The table lists the ionisation energy, electron affinity and band gap of 17 films with (110) faces, all calculated with HSE06 in VASP. The crystal structures had been relaxed with r2SCAN before these calculations.

| crystal | crystal structure | film | ionisation energy (eV) | electron affinity (eV) | band gap (eV) |
|---|---|---|---|---|---|
| AuO(110) | P2_1/c | 10.9 Å | 6.9 | 6.4 | 0.52 |
| InSb(110) | zinc blende | 7.0 Å | 5.0 | 4.2 | 0.81 |
| HgS(110) | zinc blende | 16.6 Å | 6.1 | 5.0 | 1.07 |
| AlSb(110) | zinc blende | 10.9 Å | 5.3 | 4.1 | 1.16 |
| SnSe(110) | rock salt | 8.4 Å | 4.9 | 3.6 | 1.22 |
| PbO2(110) | rutile | 7.1 Å | 8.7 | 7.4 | 1.34 |
| Ga2GeS(110) | I-42d | 7.9 Å | 5.3 | 3.7 | 1.61 |
| GaSb(110) | zinc blende | 4.4 Å | 5.2 | 3.6 | 1.63 |
| SrCaPCl(110) | P4/mmm | 9.1 Å | 3.8 | 2.1 | 1.65 |
| HgCdTe2(110) | Pmc2_1 | 8.0 Å | 5.6 | 3.9 | 1.69 |
| K2O(110) | antifluorite | 9.0 Å | 3.2 | 1.2 | 1.95 |
| AlN(110) | rock salt | 10.0 Å | 5.4 | 3.1 | 2.33 |
| CuBr(110) | zinc blende | 10.1 Å | 6.2 | 3.6 | 2.52 |
| CuCl(110) | zinc blende | 5.6 Å | 6.6 | 3.5 | 3.04 |
| TiO2(110) | I4_1/amd | 4.0 Å | 7.0 | 3.6 | 3.44 |
| CuSi2N3(110) | Cmc2_1 | 14.2 Å | 5.5 | 2.0 | 3.51 |
| NaH(110) | rock salt | 6.8 Å | 4.9 | 1.1 | 3.84 |

The band gap ranged from 0.52 eV for AuO(110) to 3.84 eV for NaH(110). In most cases, a larger electron affinity went with a smaller band gap. The tendency did not hold for TiO2(110) and SrCaPCl(110). TiO2(110) had an electron affinity of 3.6 eV and a band gap of 3.44 eV, while SrCaPCl(110) had 2.1 eV and 1.65 eV, so the larger electron affinity came with the larger band gap. Splitting the table into the 3 crystals that contain copper and the rest gave mean band gaps of 3.02 eV and 1.73 eV.